Below are the effective electron mass and effective hole mass of 8 sheets that contain sulfur. Each value was computed with PBE in CP2K 2026.2. All calculations used structures previously relaxed with r2SCAN+D3(BJ).

\begin{tabular}{lrrr}
\hline
crystal & form & electron mass (mₑ) & hole mass (mₑ) \\
\hline
WMoS4 & single layer & 0.377 & 2.466 \\
WMo2Se3S3 & 2 layers & 0.466 & 1.186 \\
WMoSeS3 & 2 layers & 0.406 & 1.159 \\
W2MoS6 & 2 layers & 0.352 & 1.101 \\
W3SeS5 & 2 layers & 0.309 & 1.033 \\
WMoSe2S2 & single layer & 0.400 & 0.484 \\
WSeS & single layer & 0.322 & 0.443 \\
Hf2TiS6 & single layer & 0.493 & 0.221 \\
\hline
\end{tabular}

Sorted by effective hole mass, the crystals show no systematic order in effective electron mass.